## Crystals of two elements compared by band gaps

This table covers 14 crystals of two elements. Its columns give the band gaps, computed with PBE+D3 using Quantum ESPRESSO. All structures had already been relaxed with PBE+D3(BJ). The values here were calculated on those structures. The mean atomic mass is not a calculated result. It follows directly from the formula.

```
crystal           band gap (eV)  mean atomic mass (u)
InSe (P6_3/mmc)            0.35                 96.90
BaSe2 (I4/mmm)             0.98                 98.42
CdCl2 (fluorite)           1.54                 61.10
CuCl2 (fluorite)           0.00                 44.82
Sb2S3 (R-3m)               0.21                 67.94
MgSe2 (I4/mmm)             0.00                 60.75
CaSe2 (I4/mmm)             0.16                 66.01
SrSe2 (I4/mmm)             0.57                 81.85
Bi2Te3 (R-3m)              0.25                160.15
SiS2 (Ibam)                2.61                 30.74
SnO (P4/nmm)               0.00                 67.35
InTe (P6_3/mmc)            0.22                121.21
Te2S (C2)                  0.50                 95.75
SnO2 (CdI2 type)           1.80                 50.24
```

Sorting by mean atomic mass does not sort the band gap. The two look unrelated in this set of crystals. The mean atomic mass of CdCl2 is 61.10 u. That of MgSe2 is 60.75 u, nearly the same. But their band gap values, 1.54 eV and 0.00 eV, are clearly apart.

Keep in mind that PBE+D3 tends to give band gaps below the measured values.